**Calculated maximum atomic spin moment and gap between filled and empty levels for oxygen vacancies**

Each row of the table is one of 8 oxygen vacancies, and the columns give the maximum atomic spin moment and gap between filled and empty levels. These numbers were not measured but calculated, with PBE in VASP.

```
crystal    crystal structure                                                                 defect  max. spin moment of an atom (μB)  gap between filled and empty levels (eV)
CeO2                fluorite                                            O vacancy, cell of 23 atoms                             0.290                                      0.00
ZrHfTi2O8               Cmm2                              O vacancy (site 4 of 4), cell of 23 atoms                             0.547                                      0.00
YNiO3                   Pnma                              O vacancy (4-fold site), cell of 39 atoms                             1.004                                      0.00
Na2FeO4                 Cmcm                              O vacancy (4-fold site), cell of 27 atoms                             1.602                                      0.39
ZrHf2MoO8               Amm2                              O vacancy (site 3 of 6), cell of 23 atoms                             1.677                                      0.95
ZnCr2O4             I4_1/amd                                            O vacancy, cell of 27 atoms                             2.791                                      0.82
MnZnO2                    P1                              O vacancy (site 3 of 4), cell of 31 atoms                             4.238                                      0.77
MnO                     R-3m  O vacancy, +4.5% biaxial strain in the (0001) plane, cell of 31 atoms                             4.335                                      0.47
```

The maximum atomic spin moment and the gap between filled and empty levels tend to go together here. In most cases, a crystal whose maximum atomic spin moment is larger also has a gap between filled and empty levels that is larger, although there can be exceptions. The O vacancy in MnO does not follow this pattern. Its maximum atomic spin moment of 4.335 μB is larger than the 1.677 μB of the O vacancy in ZrHf2MoO8, yet its gap between filled and empty levels, 0.47 eV, is smaller than that of the O vacancy in ZrHf2MoO8 (0.95 eV).